Density of states near the Fermi level and Fermi velocity of crystals that contain cobalt

The following table summarizes the density of states near the Fermi level and Fermi velocity of 10 crystals that contain cobalt, as calculated with Quantum ESPRESSO at the LDA level. The crystal structures had been relaxed beforehand with r2SCAN. The mean atomic mass was obtained from the formula and not from the calculations.

| crystal | DOS within 0.2 eV of the Fermi level (states/eV per atom) | mean Fermi velocity (×10⁵ m/s) | mean atomic mass (u) |
|---|---|---|---|
| MnCo2Sn (Heusler) | 0.3 | 5.092 | 72.9 |
| MnCo2Pb (Heusler) | 0.4 | 4.825 | 95.0 |
| TaCoIrRu (Pmmm) | 0.9 | 3.902 | 133.3 |
| YNbCoAu (Amm2) | 0.5 | 3.425 | 109.4 |
| TiCo (CsCl type) | 1.4 | 3.161 | 53.4 |
| AlCo (CsCl type) | 0.5 | 3.089 | 43.0 |
| FeCo3 (Cu3Au type) | 1.1 | 3.016 | 58.2 |
| CoRu (CsCl type) | 2.1 | 2.752 | 80.0 |
| VCo3 (Cu3Au type) | 0.9 | 2.715 | 56.9 |
| CoO (rock salt) | 1.9 | 1.347 | 37.5 |

The highest Fermi velocity in the table is found for MnCo2Sn (5.092 ×10⁵ m/s), and the lowest for CoO (1.347 ×10⁵ m/s). In most cases, the density of states near the Fermi level is lower where the Fermi velocity is higher.

A deviation is observed for TiCo compared with VCo3. Its Fermi velocity is higher (3.161 ×10⁵ m/s against 2.715 ×10⁵ m/s), but its density of states near the Fermi level (1.4 states/eV per atom) is higher than that of VCo3 (0.9 states/eV per atom). An additional counterexample is provided by TaCoIrRu relative to AlCo. The higher Fermi velocity is found for TaCoIrRu (3.902 ×10⁵ m/s, as opposed to 3.089 ×10⁵ m/s), while the density of states near the Fermi level of TaCoIrRu, at 0.9 states/eV per atom, is higher than that of AlCo at 0.5 states/eV per atom. The Fermi velocity of CoRu and VCo3 is almost the same (2.752 ×10⁵ m/s and 2.715 ×10⁵ m/s), but their density of states near the Fermi level differs clearly (2.1 states/eV per atom and 0.9 states/eV per atom).